The table below lists the volume per atom and density of 13 crystals of space group Immm, all calculated with PBEsol in Quantum ESPRESSO.

```json
[
  {"crystal": "Ti2NbWO8", "volume per atom (Å³)": 10.9, "density (g/cm³)": 6.37},
  {"crystal": "HfTi4N5", "volume per atom (Å³)": 9.8, "density (g/cm³)": 7.48},
  {"crystal": "NiPt2Si6", "volume per atom (Å³)": 14.9, "density (g/cm³)": 7.62},
  {"crystal": "Zr2HfN3", "volume per atom (Å³)": 11.6, "density (g/cm³)": 9.57},
  {"crystal": "NbCr2N3", "volume per atom (Å³)": 9.2, "density (g/cm³)": 7.17},
  {"crystal": "Ge2PbTe3", "volume per atom (Å³)": 28.3, "density (g/cm³)": 7.20},
  {"crystal": "Mg2CdO3", "volume per atom (Å³)": 10.7, "density (g/cm³)": 5.39},
  {"crystal": "ZrHf4N5", "volume per atom (Å³)": 11.5, "density (g/cm³)": 12.69},
  {"crystal": "MgHg2TeSe2", "volume per atom (Å³)": 23.8, "density (g/cm³)": 8.28},
  {"crystal": "K2PdSe2", "volume per atom (Å³)": 26.3, "density (g/cm³)": 4.33},
  {"crystal": "IrW3O8", "volume per atom (Å³)": 11.1, "density (g/cm³)": 10.91},
  {"crystal": "CrAlF5", "volume per atom (Å³)": 11.9, "density (g/cm³)": 3.47},
  {"crystal": "ZrTi4N5", "volume per atom (Å³)": 9.8, "density (g/cm³)": 5.95}
]
```

No clear pattern connects density with volume per atom across the table. The density follows from two numbers: mean atomic mass in u over volume per atom in Å³, times 1.6605 to convert to g/cm³. Splitting the table, the 5 entries that contain nitrogen come out at a mean volume per atom of 10.4 Å³, compared with 17.2 Å³ for the remainder. The density of NbCr2N3 is 7.17 g/cm³, almost the same as the 7.20 g/cm³ of Ge2PbTe3. Their volume per atom values are clearly apart, though, at 9.2 Å³ and 28.3 Å³.